**A survey of volume per atom and density in crystals that contain iron**

The table below lists the calculated volume per atom and density of 10 crystals that contain iron, obtained with SevenNet-0 in SevenNet. The mean atomic mass in the table requires no calculation, since it follows from the formula.

| crystal | structure | volume per atom (Å³) | density (g/cm³) | mean atomic mass (u) |
|---|---|---|---|---|
| MgFe4NiO8 | R3m | 11.07 | 4.7 | 31 |
| LiHfFeO4 | I-4m2 | 11.70 | 6.2 | 44 |
| LaFe2SbO6 | R32 | 12.17 | 6.4 | 47 |
| ZrNbFe4 | F-43m | 13.94 | 8.1 | 68 |
| FeSb2 | Pnnm | 20.43 | 8.1 | 100 |
| FeNi | I4_1/amd | 11.32 | 8.4 | 57 |
| MnFeMo4B4 | P4/m | 10.53 | 8.5 | 54 |
| FeNi2Ge | P4/mmm | 11.67 | 8.7 | 61 |
| Fe5CoNiPt | P4/mmm | 12.13 | 10.1 | 74 |
| MnFePdPt | Pmmm | 13.79 | 12.4 | 103 |

There is a general trend for the mean atomic mass to be higher where the density is higher. Not every crystal follows this pattern. Compare FeNi2Ge and FeSb2, whose density values are 8.7 g/cm³ and 8.1 g/cm³, respectively. Although the density of FeNi2Ge is higher, its mean atomic mass (61 u) is lower than that of FeSb2 (100 u). A volume per atom of 20.43 Å³ for FeSb2, against 11.67 Å³ for FeNi2Ge, is why FeSb2 ends up less dense even though its atoms are heavier. Density is mean atomic mass divided by volume per atom, and here the volume difference outweighs the mass difference. We see a further exception when comparing MnFeMo4B4 with ZrNbFe4. The density is higher for MnFeMo4B4 than for ZrNbFe4 (8.5 g/cm³ and 8.1 g/cm³), whereas the mean atomic mass of MnFeMo4B4, 54 u, is lower than the 68 u of ZrNbFe4. Although the atoms of ZrNbFe4 are heavier than those of MnFeMo4B4, ZrNbFe4 is less dense. Its volume per atom of 13.94 Å³, compared with 10.53 Å³ for MnFeMo4B4, explains this fully, because density is mean atomic mass over volume per atom.